Density and volume per atom for crystals that contain tin

Listed below are 14 crystals that contain tin with their density and volume per atom. All values were calculated with PBEsol, using VASP.

```
crystal,density (g/cm³),volume per atom (Å³)
Si4Ge5Sn (I-4m2),4.4,22.539
Si2SnC (P31m),4.5,17.207
Sr2MgSn2O7 (P-42_1m),4.6,16.503
Si3Sn2C (Cm),4.8,19.253
Sr6GeSnO2 (Imm2),4.8,25.837
NiSn3P4 (I-42m),4.9,22.629
Ge7Sn3 (R3m),5.5,26.286
SnSe2 (rutile),5.6,27.451
MgZnSn2O4 (P4/mmm),6.1,13.265
ZnSnPbS3 (P3m1),6.2,21.708
MgSn3 (Cu3Au type),6.3,24.932
SiSn3O8 (Pmmm),6.4,11.156
Ge3SnTe4 (Cmmm),6.5,27.019
InCuAgSn (Pm),8.6,19.540
```

The lowest density is that of Si4Ge5Sn, 4.4 g/cm³. The highest is that of InCuAgSn, 8.6 g/cm³. Knowing the density of a crystal in this table says little about its volume per atom.

Density equals the mean atomic mass divided by the volume per atom. With mass in u and volume in Å³, multiplying by 1.6605 gives g/cm³. The density hardly differs between MgSn3 and SiSn3O8, 6.3 g/cm³ and 6.4 g/cm³. Their volume per atom does: 24.932 Å³ and 11.156 Å³.